# Results for crystals of space group Pmc2_1: band gap and volume per atom

This table lists the band gap and volume per atom of 8 crystals of space group Pmc2_1, calculated with AM05 in SIESTA. Unlike the other columns, the mean atomic mass is simply worked out from each formula.

```
crystal	band gap (eV)	volume per atom (Å³)	mean atomic mass (u)
LiHS	3.4	16.130	13.34
MgZnO2	2.1	12.029	30.42
TaNbO5	2.6	17.163	50.55
TaInSeS	0.0	21.967	101.70
AlBN2	4.0	8.094	16.45
CoCuSiGe	0.0	12.804	55.80
AlNi2As	0.0	13.018	54.82
ZnGeN2	1.4	11.406	41.51
```

Crystals with a larger band gap tend to have a lower mean atomic mass. TaNbO5 and MgZnO2 go against the trend. With 2.6 eV against 2.1 eV, TaNbO5 has the larger band gap, yet its mean atomic mass of 50.55 u is higher than the 30.42 u of MgZnO2.